## Fermi velocity and density of states near the Fermi level of crystals of two elements

For 9 crystals of two elements we calculated the Fermi velocity and density of states near the Fermi level with rSCAN in VASP 6.6.1, and the results are gathered in the table below. Before these calculations, all structures were relaxed with PBE. Note on the columns: the mean atomic mass follows from the formula alone and does not depend on the calculations.

```
crystal  structure  mean atomic mass (u)  mean Fermi velocity (×10⁵ m/s)  DOS within 0.2 eV of the Fermi level (states/eV per atom)
NbN       wurtzite                  53.5                           3.317                                                        0.3
NbMo     CsCl type                  94.4                           8.612                                                        0.6
PtBi2    CdI2 type                 204.3                           8.608                                                        0.6
NbIr        P4/mmm                 142.6                           6.447                                                        0.8
NbRh        P4/mmm                  97.9                           6.250                                                        0.8
FeNi          C2/m                  57.3                           3.355                                                        0.8
MnFe3       P4/mmm                  55.6                           3.119                                                        1.0
NbRu        P4/mmm                  97.0                           4.736                                                        1.1
TaNb     CsCl type                 136.9                           5.482                                                        1.4
```

The highest Fermi velocity in the table belongs to NbMo (8.612 ×10⁵ m/s), and the lowest to MnFe3 (3.119 ×10⁵ m/s). Sorting the table by mean atomic mass shows the Fermi velocity mostly rising with it, so crystals with a higher mean atomic mass usually have a higher Fermi velocity. One exception to this is TaNb, which has a higher mean atomic mass than NbMo (136.9 u against 94.4 u), yet its Fermi velocity of 5.482 ×10⁵ m/s is lower than the 8.612 ×10⁵ m/s of NbMo.